For 17 crystals that contain zinc, I calculated volume per atom and density with PBE in VASP 6.6.1, and the table collects them. The column for mean atomic mass doesn't depend on the calculations at all, only on the formula.

```
crystal       structure  volume per atom (Å³)  density (g/cm³)  mean atomic mass (u)
ZnCd5O6          P4/mmm                  13.2              7.6                  60.3
ZnCd3Te2         P6/mmm                  34.4              5.3                 109.6
ZnGe2N4            Imm2                  11.6              5.5                  38.1
ZnBr3            I4/mmm                  30.8              4.1                  76.3
Zn3SnO               Pm                  17.6              6.3                  66.2
Zn5BiO            F-43m                  19.2              6.8                  78.8
Zn3C         Cu3Au type                  12.7              6.8                  52.0
ZnO               Pm-3m                  11.6              5.8                  40.7
Zn2CdSe3             P1                  25.6              5.2                  80.0
ZnCd2SeS2         P-3m1                  20.4              5.9                  72.2
ZnAu          CsCl type                  16.2             13.5                 131.2
ZnSn2N2        P4_2/mmc                  23.9              4.6                  66.2
MgZn2O3             R32                  10.1              5.6                  33.8
CdZnS2            P-4m2                  23.1              4.3                  60.5
Zn2N       antifluorite                  12.8              6.3                  48.3
ZnSiN2           Pna2_1                  10.6              4.8                  30.4
ZnTl2              I4mm                  28.8              9.1                 158.0
```

For these crystals, knowing the mean atomic mass tells you little about the density. ZnAu has the highest density here (13.5 g/cm³), and ZnBr3 the lowest (4.1 g/cm³).

PBE usually gives volumes slightly larger than measured, so the densities come out slightly too low.